This table contains effective hole mass, band gap and effective electron mass of 8 crystals of four elements. The values come from LAK calculations run in VASP 6.6.1. The crystal structures were relaxed with PBE beforehand.

| crystal | hole mass (mₑ) | band gap (eV) | electron mass (mₑ) |
|---|---|---|---|
| Al2GaSb2As (P3m1) | 0.16 | 0.71 | 0.10 |
| YSc2AlN4 (P2/m) | 0.38 | 0.95 | 0.30 |
| AlInB2N4 (R3m) | 0.85 | 1.21 | 0.45 |
| AlInCu2O4 (P2/m) | 1.26 | 1.39 | 0.56 |
| YSc2Al3N6 (C2/m) | 0.36 | 1.54 | 0.35 |
| Ge2CSO (Cc) | 1.76 | 2.04 | 0.36 |
| Sc2Al3GaN6 (P-1) | 0.41 | 2.18 | 0.44 |
| HfSi2GeO8 (Pmmm) | 1.79 | 2.48 | 0.47 |

The largest band gap in the table belongs to HfSi2GeO8 (2.48 eV), the smallest to Al2GaSb2As (0.71 eV). A larger effective hole mass mostly goes with a larger band gap in this table. The tendency does not hold for AlInB2N4 compared with YSc2Al3N6. With effective hole mass values of 0.85 mₑ and 0.36 mₑ, their band gaps are 1.21 eV and 1.54 eV, so the band gap of AlInB2N4 is smaller. Likewise, AlInCu2O4 has a larger effective hole mass than Sc2Al3GaN6 (1.26 mₑ against 0.41 mₑ) and yet a band gap that is smaller (1.39 eV against 2.18 eV).